**Calculated volume per atom, minimum optical phonon frequency, Young's modulus and elastic constant C44 of crystals that contain phosphorus**

The table lists 12 crystals that contain phosphorus with their volume per atom, minimum optical phonon frequency, Young's modulus and elastic constant C44, calculated with PET-MAD-S 1.6 in UPET.

| crystal | structure | volume per atom (Å³) | min. optical phonon at Γ (cm⁻¹) | Young's modulus (GPa) | C44 (GPa) |
|---|---|---|---|---|---|
| B5P2N3 | R3m | 8.10 | 182.5 | 446.3 | 196 |
| AlGa5P2N4 | P3m1 | 13.83 | 56.8 | 181.8 | 67 |
| Be2PbP2 | P-3m1 | 17.10 | 41.4 | 97.3 | 27 |
| Ga5SbAsP3 | R3m | 22.33 | 44.3 | 104.9 | 38 |
| InCuSn2P4 | I-4 | 23.44 | 80.9 | 85.0 | 46 |
| Al2In3P5 | R3m | 23.56 | 42.7 | 91.3 | 32 |
| Al5Sb2P3 | R3m | 23.88 | 42.5 | 90.2 | 33 |
| Al3SbAsP | P3m1 | 24.17 | 59.4 | 90.9 | 33 |
| In2SbP | P4/mmm | 24.62 | −59.8 | 88.8 | 27 |
| LiZnPSe4 | I-4 | 24.95 | 57.6 | 39.3 | 23 |
| CaP2C | R-3m | 26.77 | 131.7 | 17.2 | 3 |
| In5As4P | R3m | 27.86 | 31.0 | 64.7 | 21 |

The volume per atom and the Young's modulus tend to move in opposite directions. Against the tendency, the Young's modulus of Al3SbAsP is higher than that of InCuSn2P4 (90.9 GPa against 85.0 GPa), although Al3SbAsP has the larger volume per atom (24.17 Å³ against 23.44 Å³). Imaginary phonon frequencies are recorded in the table with a negative sign. Any such entry shows that the structure is not stable in this form.